### Survey of minimum direct gap, electron affinity and ionisation energy in films with (110) faces

Calculations with PBE in GPAW gave the minimum direct gap, electron affinity and ionisation energy of the 16 films with (110) faces shown below. The structures used here are those obtained by relaxation with PBEsol.

| crystal | crystal structure | film | minimum direct gap (eV) | electron affinity (eV) | ionisation energy (eV) |
|---|---|---|---|---|---|
| PtSnS4(110) | Imma | 10.2 Å | 0.6 | 5.164 | 5.742 |
| BC2N(110) | P222_1 | 12.8 Å | 0.3 | 5.157 | 5.503 |
| AlP(110) | zinc blende | 5.8 Å | 0.5 | 5.089 | 5.455 |
| PtI2(110) | P2_1/c | 10.3 Å | 0.6 | 4.701 | 5.296 |
| Cs2TiBr2Cl4(110) | Imm2 | 18.0 Å | 1.8 | 4.331 | 6.072 |
| HgTe(110) | zinc blende | 6.9 Å | 0.8 | 4.036 | 4.844 |
| In5Sb2As3(110) | – | 11 Å, Sb at the surface | 0.4 | 4.003 | 4.446 |
| CuCl(110) | zinc blende | 9.4 Å | 1.1 | 3.567 | 4.629 |
| PbSnS2(110) | P4/mmm | 5.8 Å | 1.4 | 2.810 | 4.218 |
| Li2GeO3(110) | Cmc2_1 | 4.8 Å | 3.5 | 2.445 | 5.906 |
| SnC(110) | zinc blende | 7.1 Å, H-capped | 2.3 | 2.261 | 4.511 |
| Li4PC2N3(110) | Amm2 | 8.0 Å | 3.1 | 1.840 | 4.888 |
| CsI(110) | CsCl type | 9.6 Å | 3.4 | 1.478 | 4.881 |
| CsCl(110) | rock salt | 7.3 Å | 3.9 | 1.376 | 5.293 |
| LiF(110) | rock salt | 15.6 Å | 6.1 | 1.035 | 7.147 |
| NaC(110) | I4_1/acd | 4.7 Å | 3.7 | 0.926 | 4.634 |

The largest minimum direct gap in the table belongs to LiF(110) (6.1 eV), the smallest to BC2N(110) (0.3 eV). Where the electron affinity is larger, the minimum direct gap is mostly smaller.

An exception is PtSnS4(110). With a larger electron affinity than In5Sb2As3(110) (5.164 eV and 4.003 eV), it has the larger minimum direct gap (0.6 eV and 0.4 eV). The 3 crystals that contain lithium have a mean minimum direct gap of 4.2 eV, against 1.6 eV for the others.